Calculated substitution energy and distance to the site's neighbours of niobium-doped crystals

The table lists the calculated substitution energy and distance to the site's neighbours of 13 niobium-doped crystals, obtained at the PET-OMat-S level with UPET.

| crystal | crystal structure | defect | substitution energy (eV) | mean distance to neighbours (Å) |
|---|---|---|---|---|
| ZrHfSiGeO8 | I-4 | Nb-doped, cell of 48 atoms | 3.122 | 2.16 |
| ZrHfGe2O8 | I-4 | Nb-doped, cell of 24 atoms | −1.843 | 1.92 |
| WSi2 | I4/mmm | Nb-doped, cell of 48 atoms | 2.083 | 2.69 |
| WN | WC type | Nb-doped, cell of 36 atoms | −2.001 | 2.24 |
| CdGeP2 | I-42d | Nb-doped, cell of 32 atoms | 0.190 | 2.41 |
| VPt3 | Cu3Au type | Nb-doped, cell of 32 atoms | −0.506 | 2.79 |
| WMoN2 | P-3m1 | Nb-doped, cell of 36 atoms | −1.310 | 2.21 |
| TiCdCl6 | – | Nb-doped, sheet, cell of 32 atoms | 1.487 | 2.42 |
| GaCuSe2 | I-42d | Nb-doped, cell of 40 atoms | 1.231 | 2.53 |
| Cu2WP2Cl2 | – | Nb-doped, sheet, cell of 28 atoms | −1.151 | 2.36 |
| Sr2TiTaO6 | I4/m | Nb-doped, cell of 40 atoms | 0.804 | 2.05 |
| Ti3CN2 | Immm | Nb-doped, cell of 30 atoms | 1.347 | 2.19 |
| SiC | P6_3mc | Nb-doped, cell of 32 atoms | 2.616 | 2.04 |

The substitution energy ranged from −2.001 eV for Nb-doped WN to 3.122 eV for Nb-doped ZrHfSiGeO8. The distances to the site's neighbours did not follow the substitution energies in any evident way.

The defects were neutral, and their energies referred to atoms exchanged with the pure elements.